# Data on crystals that contain silicon: volume per atom, density and formation energy

The table lists the volume per atom, density and formation energy of 16 crystals that contain silicon, calculated with PET-OMat-S in UPET. Unlike the other columns, the mean atomic mass follows directly from each formula.

| crystal | structure | volume per atom (Å³) | density (g/cm³) | formation energy (eV/atom) | mean atomic mass (u) |
|---|---|---|---|---|---|
| Pd3W3Si2Ge | P-6 | 14.87 | 12.40 | -0.070 | 111.06 |
| Pd5Pt3Si4Ge4 | Pm | 15.97 | 9.88 | -0.527 | 95.01 |
| NiPd2PtSi2Ge2 | Pm | 15.20 | 9.12 | -0.461 | 83.51 |
| Ti2TaPtSi4 | Pmmm | 15.02 | 8.07 | -0.422 | 73.01 |
| Ni3IrSi4 | Cc | 12.81 | 7.79 | -0.544 | 60.08 |
| HfTiSi | R3m | 19.27 | 7.31 | -0.183 | 84.81 |
| VWSi4 | Cmmm | 13.34 | 7.20 | -0.381 | 57.85 |
| Ta2Si3C5 | R3m | 11.98 | 7.01 | -0.053 | 50.62 |
| NdMn2Si2 | I4/mmm | 16.46 | 6.26 | -0.599 | 62.06 |
| LaFeSi | P4/nmm | 20.24 | 6.09 | -0.583 | 74.28 |
| HfSi2Ge3 | P3m1 | 24.06 | 5.21 | 0.224 | 75.42 |
| Si3Sn2C5 | Cm | 12.61 | 5.03 | 0.230 | 38.17 |
| BaTiInSi2 | Cmmm | 23.61 | 5.01 | -0.165 | 71.24 |
| TiSiN | Pmn2_1 | 12.33 | 4.04 | -0.535 | 29.99 |
| Cs4Si3S3 | Fmm2 | 36.87 | 3.21 | -0.515 | 71.21 |
| ZnSiCl6 | R-3 | 21.54 | 2.95 | -1.095 | 38.27 |

Pd3W3Si2Ge has the highest density, 12.40 g/cm³, while ZnSiCl6 has the lowest, 2.95 g/cm³. Where the mean atomic mass is higher, the density is mostly higher too. Compare HfSi2Ge3 and Ni3IrSi4: the mean atomic mass is 75.42 u for HfSi2Ge3 and 60.08 u for Ni3IrSi4, while the density is 5.21 g/cm³ and 7.79 g/cm³. So the crystal with the higher mean atomic mass here has the lower density. HfSi2Ge3 is less dense than Ni3IrSi4 even with heavier atoms. Density equals mean atomic mass over volume per atom, and the atoms of HfSi2Ge3 occupy more space (24.06 Å³ against 12.81 Å³). That volume difference is the cause. The same holds for BaTiInSi2 and Ta2Si3C5: although the mean atomic mass of BaTiInSi2 is higher, at 71.24 u against 50.62 u for Ta2Si3C5, the density of BaTiInSi2 is lower, at 5.01 g/cm³ against 7.01 g/cm³. BaTiInSi2 has the heavier atoms yet is the less dense of the two. Its atoms take up more room, with a volume per atom of 23.61 Å³ against 11.98 Å³ for Ta2Si3C5. Since density is mean atomic mass divided by volume per atom, this larger volume accounts for the lower density. The 3 crystals that contain palladium have a mean density of 10.47 g/cm³, the others one of 5.78 g/cm³.